Calculated band gaps for crystals that contain oxygen

The values in the table were obtained from vdW-DF3-opt1 calculations in Quantum ESPRESSO and cover the band gaps of 16 crystals that contain oxygen. The calculations started from crystal structures that had been relaxed with r2SCAN. No calculation was needed for the mean atomic mass, which followed from the formula.

<table>
<tr><th>crystal</th><th>mean atomic mass (u)</th><th>band gap (eV)</th></tr>
<tr><td>Hf3N2O3 (Cmcm)</td><td>76.4</td><td>3.3</td></tr>
<tr><td>V4AlGaBi2O16 (P1)</td><td>40.6</td><td>2.0</td></tr>
<tr><td>Ag3SeNO3 (R3c)</td><td>58.1</td><td>0.6</td></tr>
<tr><td>Ba3Nb2SnO9 (P-3m1)</td><td>57.4</td><td>0.0</td></tr>
<tr><td>V2AlBiO8 (P-1)</td><td>38.8</td><td>2.0</td></tr>
<tr><td>TiO (P-62m)</td><td>31.9</td><td>0.0</td></tr>
<tr><td>CaWO4 (I4_1/a)</td><td>48.0</td><td>4.1</td></tr>
<tr><td>V2GaBiO8 (P-1)</td><td>42.4</td><td>2.0</td></tr>
<tr><td>HfPbO4 (I4_1md)</td><td>74.9</td><td>0.7</td></tr>
<tr><td>Ti3N2O3 (Cmcm)</td><td>27.5</td><td>1.5</td></tr>
<tr><td>NbGaO4 (C2/m)</td><td>37.8</td><td>3.6</td></tr>
<tr><td>PbO2 (rutile)</td><td>79.7</td><td>0.0</td></tr>
<tr><td>BaTa2PbO6 (P4/mmm)</td><td>80.2</td><td>0.0</td></tr>
<tr><td>HfO2 (rutile)</td><td>70.2</td><td>3.9</td></tr>
<tr><td>NbInO4 (C2/m)</td><td>45.3</td><td>3.5</td></tr>
<tr><td>ZrHf3O8 (P2/m)</td><td>62.9</td><td>3.8</td></tr>
</table>

In this table, the mean atomic mass and the band gap showed no clear relation.